Effective electron mass and minimum direct gap of crystals of two elements

Listed below are the effective electron mass and minimum direct gap of 9 crystals of two elements, as calculated with mBJ in VASP. These calculations start from structures that had already been relaxed with r2SCAN. The column for mean atomic mass comes straight from the formula of each crystal, not from the calculations.

| crystal | structure | electron mass (mₑ) | minimum direct gap (eV) | mean atomic mass (u) |
|---|---|---|---|---|
| SiO2 | P6_222 | 0.575 | 8.8 | 20.0 |
| SiO2 | C2/c | 0.568 | 8.7 | 20.0 |
| GeO2 | P6_222 | 0.472 | 6.1 | 34.9 |
| Y2O3 | Ia-3 | 1.191 | 6.0 | 45.2 |
| SnO2 | P6_222 | 0.473 | 4.4 | 50.2 |
| TiO2 | Pbca | 1.892 | 3.2 | 26.6 |
| CdS | wurtzite | 0.252 | 2.7 | 72.2 |
| GaAs | zinc blende | 0.087 | 1.5 | 72.3 |
| SnS | Cmcm | 0.266 | 1.2 | 75.4 |

The largest minimum direct gap in the table belongs to SiO2 (P6_222), at 8.8 eV, and the smallest to SnS, at 1.2 eV. On the whole, mean atomic mass and minimum direct gap move in opposite directions: where the mean atomic mass is higher, the minimum direct gap tends to be smaller. Not every pair follows this. Y2O3 has a higher mean atomic mass than TiO2, 45.2 u against 26.6 u, yet its minimum direct gap is larger: 6.0 eV against 3.2 eV. A single element is replaced by the next heavier one from the same group in this series, and the minimum direct gap drops each time: SiO2 (P6_222) 8.8 eV, GeO2 6.1 eV, SnO2 4.4 eV.